Here are volume per atom, band gap and density for 11 crystals that contain cadmium. None of these are measured. They were calculated with r2SCAN in VASP 6.6.1.

```
crystal     structure  volume per atom (Å³)  band gap (eV)  density (g/cm³)
LiCdH2         P4/mmm                  11.9            0.0             4.25
CaCdC2O6          R-3                  11.9            4.2             3.79
Mg3CdCu8        P-4m2                  14.1            0.0             6.81
Ti2CdC       P6_3/mmc                  15.0            0.0             6.11
Zn3Cd2SeS4         Cm                  22.4            1.9             4.67
Cd4Bi2O        I4/mmm                  24.0            0.0             8.74
CdAg2SnS4       I-42m                  24.6            0.6             4.86
ZnCdSe2        Pmc2_1                  25.7            1.4             5.43
K5Cd2As3       I4/mmm                  30.1            0.0             3.56
Cd4Te2SeS         R3m                  31.1            0.5             5.45
In2CdTe4          I-4                  36.4            1.3             5.56
```

In this table, density and volume per atom show no clear relation. Density is the mean atomic mass divided by the volume per atom. With mass in u and volume in Å³, multiply by 1.6605 to get g/cm³.